### Gap between filled and empty levels, distance to the site's neighbours and change in volume per atom of point defects in crystals that contain oxygen from calculation

Below are 13 point defects in crystals that contain oxygen. For each one, unnamed-code calculations at the r2SCAN level give the gap between filled and empty levels, distance to the site's neighbours and change in volume per atom shown.

```
crystal     crystal structure                      defect  gap between filled and empty levels (eV)  mean distance to neighbours (Å)  change in volume (%)
MgGeO3                    R-3  Ga-doped, cell of 40 atoms                                       0.0                             2.09                 1.464
La2O3                   P-3m1   F-doped, cell of 30 atoms                                       0.0                             2.50                 0.399
ZnO                  wurtzite                    5.56% Te                                       0.5                             2.34                 3.453
Zn2In2CdO6                R3m  Al-doped, cell of 44 atoms                                       0.0                             1.81                -0.810
TiO2                 P4_2/mnm   S-doped, cell of 24 atoms                                       1.8                             2.31                 7.912
NbAlO4                   Pbcn  Cl-doped, cell of 48 atoms                                       0.0                             2.37                 2.387
GeO2                   rutile                      25% Se                                       1.9                             2.01                 6.649
LaCO                     C2/m   P-doped, cell of 24 atoms                                       0.4                             1.62                 2.474
HfSiO4               I4_1/amd   W-doped, cell of 48 atoms                                       1.3                             1.87                 2.310
LiNbO3                    R3c   P-doped, cell of 40 atoms                                       1.1                             2.44                 4.465
Ta3NbN4O4                  Cm                     12.5% C                                       0.5                             1.99                 0.958
SiSn6O8                 F-43m  Pb-doped, cell of 30 atoms                                       1.6                             2.23                 0.566
Mg3ZnO4                  P2/m  Al-doped, cell of 32 atoms                                       0.0                             1.96                 1.016
```

The distance to the site's neighbours is largest for F-doped La2O3, at 2.50 Å, and smallest for P-doped LaCO, at 1.62 Å. If you sort by change in volume per atom, the distances to the site's neighbours come out with no clear pattern.